The table below lists the mean nearest-neighbour distance, band gap and effective electron mass of 14 crystals of space group Pmmm that contain bromine, calculated with PBEsol in GPAW 26.7.0.

| crystal | mean nearest-neighbour distance (Å) | band gap (eV) | electron mass (mₑ) |
|---|---|---|---|
| Tl2SnPbIBr5 | 3.0888 | 0.4 | 0.1 |
| Cs2SnPbI4Br2 | 3.2645 | 0.5 | 0.1 |
| K2SnPbIBr5 | 3.1120 | 0.5 | 0.1 |
| Rb2SnPbIBr5 | 3.1211 | 0.6 | 0.1 |
| Cs2SnPbI5Br | 3.2829 | 0.6 | 0.1 |
| Cs2SnPbIBr5 | 3.1326 | 0.6 | 0.1 |
| Rb2CaSnIBr5 | 3.0879 | 1.0 | 0.2 |
| Rb2SrSnIBr5 | 3.1325 | 1.1 | 0.2 |
| RbPbIBrCl | 3.1416 | 1.2 | 0.2 |
| Cs2Pb2Br3Cl3 | 3.0842 | 1.4 | 0.2 |
| ZnCd2Br4F2 | 2.3249 | 1.6 | 0.3 |
| NaMgHBr2 | 2.4683 | 3.5 | 0.4 |
| Cs2IBr | 3.7220 | 3.7 | 0.3 |
| RbMgHBr2 | 2.5569 | 3.9 | 0.4 |

At the two ends of the range in band gap are Tl2SnPbIBr5, with 0.4 eV, and RbMgHBr2, with 3.9 eV. A larger band gap mostly goes together with a larger effective electron mass in this table. Not every pair follows the trend, however. Cs2IBr has a larger band gap than NaMgHBr2, with 3.7 eV compared with 3.5 eV, but its effective electron mass of 0.3 mₑ is smaller than the 0.4 mₑ of NaMgHBr2.